### Calculated values of lattice parameter a and transverse speed of sound across crystals of the CsCl type

What follows is a table of lattice parameter a and transverse speed of sound for 8 crystals of the CsCl type, computed with GPAW 26.7.0 at the PBEsol level. Unlike the other columns, the mean atomic mass is not calculated in these runs. It is derived from the formula alone.

```
crystal  a (Å)  mean atomic mass (u)  transverse speed of sound (km/s)
AuSn      3.48                157.84                             0.653
LaAu      3.72                167.94                             1.299
LaCu      3.59                101.23                             1.600
KBr       3.93                 59.50                             1.730
YCd       3.68                100.66                             2.104
ZnIr      2.99                128.80                             2.344
GaRu      2.99                 85.40                             3.115
AlCo      2.83                 42.96                             4.322
```

Across the table, crystals with a higher transverse speed of sound tend to have a lower mean atomic mass, although the trend is not strict. One departure from this trend is ZnIr: its transverse speed of sound of 2.344 km/s is higher than that of KBr (1.730 km/s), yet its mean atomic mass, 128.80 u, is higher than the 59.50 u of KBr. Of all entries, AlCo has the highest transverse speed of sound, at 4.322 km/s, while AuSn has the lowest transverse speed of sound, at 0.653 km/s.